For 12 crystals that contain indium, the table gives the density and volume per atom. These are calculated values, obtained with revTPSS in VASP. The column with the mean atomic mass needs no calculation, since it follows from the formula.

| crystal | mean atomic mass (u) | density (g/cm³) | volume per atom (Å³) |
|---|---|---|---|
| AlInP2 (R3m) | 50.94 | 3.67 | 23.070 |
| In4PN3 (P-43m) | 66.53 | 6.10 | 18.102 |
| GaIn2P3 (P3m1) | 65.38 | 4.52 | 24.010 |
| Ti3In (Cu3Au type) | 64.61 | 6.18 | 17.365 |
| YSc3In4N8 (P3m1) | 49.69 | 5.33 | 15.482 |
| YInN2 (R-3m) | 57.94 | 7.05 | 13.648 |
| In2PN (P-4m2) | 68.66 | 5.57 | 20.458 |
| GaIn2Sb3 (P3m1) | 110.77 | 5.58 | 32.956 |
| GaInSb2 (P-4m2) | 107.02 | 5.57 | 31.905 |
| ScInO3 (cubic perovskite) | 41.55 | 5.23 | 13.184 |
| GaIn2As3 (P3m1) | 87.35 | 5.44 | 26.682 |
| InAg7 (Fm-3m) | 108.74 | 10.51 | 17.185 |

There is a tendency for the mean atomic mass and the volume per atom to rise together, so a higher mean atomic mass usually comes with a larger volume per atom. One exception is InAg7, with a mean atomic mass of 108.74 u and a volume per atom of 17.185 Å³, compared with GaIn2P3, with a mean atomic mass of 65.38 u and a volume per atom of 24.010 Å³. Its mean atomic mass is higher, but its volume per atom is smaller.

Of all the crystals listed, GaIn2Sb3 has the largest volume per atom (32.956 Å³) and ScInO3 the smallest (13.184 Å³). The mean atomic mass of GaInSb2 (107.02 u) is close to that of InAg7 (108.74 u), yet their volume per atom differs clearly, at 31.905 Å³ and 17.185 Å³. Crystals that contain gallium, 4 in this table, average 28.888 Å³ in volume per atom, while the others average 17.312 Å³.